Exercise: density of states near the Fermi level and work function of films with (100) faces

We consider 11 films with (100) faces. For each of them, density of states near the Fermi level and work function were calculated with r2SCAN, using the unnamed plane-wave code. The geometries used here come from an earlier relaxation with PBEsol.

```
crystal	crystal structure	film	DOS within 0.2 eV of the Fermi level (states/eV per atom)	work function (eV)
TiO(100)	C2/m	9.7 Å	0.45	2.62
La3Sc(100)	Imm2	5.4 Å	1.59	2.81
ZrTiSi2(100)	P2_1/m	15.4 Å	0.48	3.51
ZrTiSn2(100)	Pmn2_1	8.5 Å	0.71	3.92
CuAuSn8(100)	C222	9.7 Å	0.45	4.44
TiTaSi4(100)	Amm2	7.1 Å	0.40	4.73
NiGe(100)	Pnma	8.0 Å	0.55	4.77
FeNi(100)	C2/m	12.2 Å	0.79	4.91
IrRu(100)	C2/m	4.4 Å	1.42	5.27
PdPt4(100)	C2/m	12.0 Å	1.66	5.54
VO2(100)	–	11 Å, O at the surface	0.33	5.96
```

Does the work function follow the density of states near the Fermi level? For these crystals, no clear pattern emerges.